This table summarises the band gap and volume per atom of 9 crystals of space group P-4m2. The values are not measured but were calculated with AM05 in VASP.

\begin{tabular}{lrr}
\hline
crystal & band gap (eV) & volume per atom (Å³) \\
\hline
YTaO4 & 2.3 & 11.3 \\
NbInO4 & 2.0 & 11.2 \\
LaNbO4 & 1.4 & 12.4 \\
NaLi2AgSe2 & 1.3 & 20.9 \\
AgInTe2 & 0.0 & 33.4 \\
Si2GeC & 0.0 & 14.8 \\
Hg2TeSe & 0.0 & 32.1 \\
MoSiC2 & 0.0 & 11.6 \\
GaInAs2 & 0.0 & 25.5 \\
\hline
\end{tabular}

In general, the band gap decreases as the volume per atom increases, although the correspondence is not strict. One departure concerns NaLi2AgSe2 and MoSiC2. With a volume per atom of 20.9 Å³, NaLi2AgSe2 exceeds MoSiC2 (11.6 Å³), while its band gap, at 1.3 eV, is larger than that of MoSiC2, at 0.0 eV.